The following table covers 8 crystals that contain sodium. The minimum direct gaps given there were calculated in VASP with PBEsol0. The structures were not relaxed in these calculations but had been relaxed with PBE before. The mean atomic mass in the table is not a result of the calculations. It follows directly from the formula.

```
crystal             minimum direct gap (eV)  mean atomic mass (u)
K2NaNb3Se9 (P3m1)                      1.55                    73
K2NaNb3S9 (P3m1)                       1.99                    45
NaAuCl2 (P3m1)                         2.23                    73
BaNaAgSnSe4 (C2)                       2.56                    88
NaCuCl2 (P3m1)                         3.45                    39
NaAgCl2 (P3m1)                         4.22                    50
NaLaTi2O6 (P4/mmm)                     4.34                    35
K2NaNb3O9 (P3m1)                       4.68                    35
```

Crystals with a higher mean atomic mass tend, on the whole, to have a smaller minimum direct gap. An exception can be seen in BaNaAgSnSe4, whose mean atomic mass (88 u) is higher than that of K2NaNb3S9 (45 u), while its minimum direct gap (2.56 eV) is larger than that of K2NaNb3S9 (1.99 eV). In the table, K2NaNb3O9 has the largest minimum direct gap and K2NaNb3Se9 the smallest minimum direct gap, with values of 4.68 eV and 1.55 eV respectively. Calculations of this kind do not show whether all of these crystals can actually be made, and some of them exist only on paper.